**Calculated values of minimum direct gap, ionisation energy and electron affinity across films that contain germanium**

The table that follows reports the minimum direct gap, ionisation energy and electron affinity of 10 films that contain germanium, each calculated with PBE in VASP 6.6.1. The crystal structures used here had been relaxed beforehand with a different method, LDA.

| crystal | crystal structure | film | minimum direct gap (eV) | ionisation energy (eV) | electron affinity (eV) |
|---|---|---|---|---|---|
| BaZrGe2(100) | Pmn2_1 | 3.9 Å | 0.18 | 2.710 | 2.549 |
| Si2Ge3Sn(11-20) | P3m1 | 8.0 Å, H-capped | 1.16 | 4.495 | 3.332 |
| Ge2SnTe2Se(11-20) | P3m1 | 4.1 Å | 0.76 | 4.517 | 3.875 |
| SiGe2Sn(11-20) | P3m1 | 8.2 Å, H-capped | 1.51 | 4.679 | 3.399 |
| SiGe2C(11-20) | R3m | 3.5 Å | 0.97 | 4.842 | 4.132 |
| Ge2SiN4(010) | P2_1/m | 7.5 Å | 1.02 | 5.833 | 4.816 |
| Zn2GeS4(101) | I-42m | 14.0 Å | 2.57 | 6.204 | 3.631 |
| Cs2GeCl6(111) | Fm-3m | 5.7 Å | 2.54 | 6.519 | 3.981 |
| MgGeO3(11-20) | R-3 | 4.9 Å | 2.92 | 6.818 | 4.009 |
| GeO2(0001) | P3_121 | 9.4 Å | 2.99 | 8.057 | 5.086 |

In general, the minimum direct gap is larger where the ionisation energy is higher, although the trend is not strict. Compare SiGe2C(11-20) with Si2Ge3Sn(11-20). The ionisation energy is higher for SiGe2C(11-20) (4.842 eV against 4.495 eV), but the minimum direct gap of SiGe2C(11-20) is smaller (0.97 eV against 1.16 eV). Of all the entries, GeO2(0001) reaches the largest minimum direct gap, 2.99 eV, whereas BaZrGe2(100) shows the smallest, 0.18 eV.